Below are 11 films with (10-10) faces. Their band gap and electron affinity were calculated with HSE03. The program was VASP 6.6.1. The atomic positions and cells had already been relaxed with PBEsol.

| crystal | crystal structure | film | band gap (eV) | electron affinity (eV) |
|---|---|---|---|---|
| AlF3(10-10) | R-3c | 7.1 Å | 8.000 | 3.30 |
| Al2Ga2In2As3P3(10-10) | – | 7 Å, P at the surface | 1.759 | 3.85 |
| CuH(10-10) | wurtzite | 12.2 Å | 1.210 | 3.77 |
| AlAs(10-10) | wurtzite | 13.9 Å | 1.958 | 3.72 |
| Pb3SeS2(10-10) | P-3m1 | 14.6 Å | 1.111 | 3.87 |
| Al2Ga2In2Sb3As3(10-10) | – | 7 Å, Sb at the surface | 0.624 | 3.66 |
| HgTe(10-10) | wurtzite | 8.0 Å | 1.133 | 4.04 |
| SiC(10-10) | P6_3mc | 5.3 Å, H-capped | 3.970 | 1.65 |
| AlGaCu2O4(10-10) | P-3m1 | 12.6 Å | 2.104 | 3.55 |
| AlGaInAs3(10-10) | – | 7 Å, As at the surface | 1.440 | 3.74 |
| CdTe(10-10) | wurtzite | 7.9 Å | 2.010 | 3.61 |

Crystals with a larger band gap mostly have a smaller electron affinity. The tendency does not hold for Al2Ga2In2As3P3(10-10) and Al2Ga2In2Sb3As3(10-10). The band gap of Al2Ga2In2As3P3(10-10) is 1.759 eV, that of Al2Ga2In2Sb3As3(10-10) is 0.624 eV. The electron affinity of Al2Ga2In2As3P3(10-10) is 3.85 eV, that of Al2Ga2In2Sb3As3(10-10) is 3.66 eV, so it is larger for Al2Ga2In2As3P3(10-10). The largest band gap in the table belongs to AlF3(10-10), at 8.000 eV. The smallest belongs to Al2Ga2In2Sb3As3(10-10), at 0.624 eV.